The table lists 16 point defects in crystals that contain nitrogen with their defect formation energy, maximum shift of a host atom, density of states near the Fermi level and outward shift of the neighbours, calculated with PBEsol in the unnamed plane-wave code.

| crystal | crystal structure | defect | defect formation energy (eV) | max. shift of a host atom (Å) | DOS within 0.4 eV of the Fermi level (states/eV per atom) | mean outward shift of neighbours (Å) |
|---|---|---|---|---|---|---|
| CrW3C2N2 | Fmm2 | Cr-on-W antisite (next to 4 C and 2 N), −2.4% biaxial strain in the (001) plane, cell of 24 atoms | -0.166 | 0.0 | 0.374 | -0.04 |
| Ti3NbCN3 | R3m | Ti-on-Nb antisite, cell of 32 atoms | -1.103 | 0.0 | 0.380 | -0.04 |
| Zr3HfCN3 | Pmmm | Hf-on-Zr antisite (site 1 of 2), cell of 32 atoms | -0.021 | 0.0 | 0.293 | -0.02 |
| Zr4CN3 | C2/m | C-on-N antisite (site 2 of 2), cell of 32 atoms | 2.443 | 0.0 | 0.282 | 0.00 |
| Hf2CN | P-3m1 | N-on-C antisite, cell of 36 atoms | -2.401 | 0.0 | 0.284 | 0.00 |
| MoN | P6_3/mmc | Mo vacancy (site 2 of 2), cell of 31 atoms | 0.423 | 0.1 | 0.394 | 0.01 |
| HfTa2Nb3N6 | Amm2 | Nb-on-Ta antisite (site 2 of 2), cell of 24 atoms | -0.169 | 0.0 | 0.276 | 0.01 |
| Ti6NO | P-31c | O vacancy, cell of 63 atoms | 6.120 | 0.0 | 0.764 | 0.02 |
| ZrHf3Nb4N8 | P-6m2 | Hf-on-Nb antisite (site 2 of 2), cell of 32 atoms | -1.072 | 0.0 | 0.353 | 0.03 |
| TaNbCN | Pmm2 | N vacancy, cell of 31 atoms | 3.659 | 0.0 | 0.489 | 0.03 |
| Sc3TiN4 | Pm-3m | N vacancy (next to 6 Sc), cell of 31 atoms | 4.028 | 0.1 | 0.216 | 0.06 |
| Zr2CN | P4/mmm | Zr vacancy (next to 4 C and 2 N), cell of 31 atoms | 6.862 | 0.1 | 0.239 | 0.09 |
| Zr2Hf3N5 | R-3m | Hf vacancy (site 1 of 2), cell of 39 atoms | 3.253 | 0.1 | 0.280 | 0.10 |
| Nb2WCN2 | Amm2 | Nb vacancy (next to 2 C and 4 N), cell of 29 atoms | 4.299 | 0.2 | 0.232 | 0.12 |
| Y8C3N | R-3m | Y vacancy (next to 2 C and 1 N), cell of 23 atoms | 3.384 | 0.2 | 0.814 | 0.20 |
| ScCu2N2Cl | P-6m2 | Cl-on-N antisite, cell of 24 atoms | -1.866 | 0.4 | 0.678 | 0.26 |

The maximum shift of a host atom and the outward shift of the neighbours tend to increase together. Against the tendency, the outward shift of the neighbours of the Mo vacancy in MoN is smaller than that of the Hf-on-Nb antisite in ZrHf3Nb4N8 (0.01 Å against 0.03 Å), although the Mo vacancy in MoN has the larger maximum shift of a host atom (0.1 Å against 0.0 Å). Defect energies are given for neutral defects, with atoms exchanged with the pure elements.